## Computed formation energy and density of states near the Fermi level of selected crystals that contain tantalum

Table contents: formation energy and density of states near the Fermi level of 7 crystals that contain tantalum, from optB88-vdW calculations performed with VASP.

```
crystal     structure  formation energy (eV/atom)  DOS within 0.2 eV of the Fermi level (states/eV per atom)
TaW2Si3Ge3       I4mm                      -0.050                                                        0.3
TaAl2W5         P-4m2                      -0.101                                                        0.3
TaPd3        P6_3/mmc                      -0.444                                                        0.5
Ta3Ru            Cmcm                      -0.233                                                        0.5
TaNbW2        Heusler                      -0.080                                                        0.7
TaVW2            Pmmm                      -0.062                                                        0.9
Ta3Pd           Pm-3n                      -0.147                                                        1.1
```

The data give no consistent trend linking formation energy to density of states near the Fermi level.